Each of the 9 crystals that contain titanium in the table has its shear modulus, density and transverse speed of sound listed, as calculated with MACE-MPA-0 in MACE 0.3.16.

| crystal | structure | shear modulus (GPa) | density (g/cm³) | transverse speed of sound (km/s) |
|---|---|---|---|---|
| Ti4TaC5 | I4/mmm | 214 | 6.92 | 5.6 |
| TiNbCN | I-4m2 | 178 | 6.64 | 5.2 |
| Ti3Al3Co2IrRu3 | Imm2 | 114 | 8.48 | 3.7 |
| Ti2SiGe | Pmc2_1 | 78 | 5.31 | 3.8 |
| LuScTi2O6 | P-3m1 | 58 | 5.66 | 3.2 |
| Mg2TiGeO6 | C2/m | 54 | 4.52 | 3.5 |
| BaTiAl2O6 | R-3 | 43 | 3.99 | 3.3 |
| Y2HfTiO7 | C2/m | 37 | 4.89 | 2.7 |
| Ti2GeO6 | C2 | 17 | 2.68 | 2.5 |

For the density, the two ends of the table are Ti2GeO6 at 2.68 g/cm³ and Ti3Al3Co2IrRu3 at 8.48 g/cm³. The density and the shear modulus tend to rise together: a higher density usually comes with a higher shear modulus. Ti3Al3Co2IrRu3 and Ti4TaC5 go against this. The density is 8.48 g/cm³ for Ti3Al3Co2IrRu3 and 6.92 g/cm³ for Ti4TaC5, while the shear modulus is 114 GPa for Ti3Al3Co2IrRu3 and 214 GPa for Ti4TaC5, so Ti3Al3Co2IrRu3 has the lower shear modulus despite its higher density. A mean density of 4.35 g/cm³ holds for the 5 crystals that contain oxygen, compared with 6.84 g/cm³ for the others.